### Crystals with the rock-salt structure with their computed density and volume per atom

We calculated the density and volume per atom for 10 crystals with the rock-salt structure using PET-OMAD-S in UPET 0.3.1, and the results are gathered in the table. The mean atomic mass column is derived from the formula and is not a computed property.

```
crystal	density (g/cm³)	mean atomic mass (u)	volume per atom (Å³)
YTe	6.432	108.25	27.9
HgTe	10.096	164.09	27.0
TlSe	8.973	141.68	26.2
GeSb	6.864	97.19	23.5
RhTe	9.569	115.25	20.0
AsS	4.778	53.49	18.6
NbAs	7.796	83.91	17.9
TaGe	12.011	126.79	17.5
CuF	6.163	41.27	11.1
TiC	5.026	29.94	9.9
```

The largest volume per atom in the table belongs to YTe, at 27.9 Å³. At the other end, TiC has the smallest volume per atom, at 9.9 Å³. The volume per atom mostly follows the mean atomic mass. Crystals whose mean atomic mass is higher generally show a larger volume per atom. The trend does not hold for TaGe compared with GeSb. Although TaGe has the higher mean atomic mass, 126.79 u against 97.19 u, its volume per atom of 17.5 Å³ is smaller than the 23.5 Å³ of GeSb. TlSe is another exception. Its mean atomic mass is higher than that of YTe (141.68 u against 108.25 u), yet its volume per atom, at 26.2 Å³, is smaller than the 27.9 Å³ of YTe. If you separate out the 3 crystals that contain tellurium, their mean volume per atom comes to 25.0 Å³. The remaining crystals have a mean of 17.8 Å³.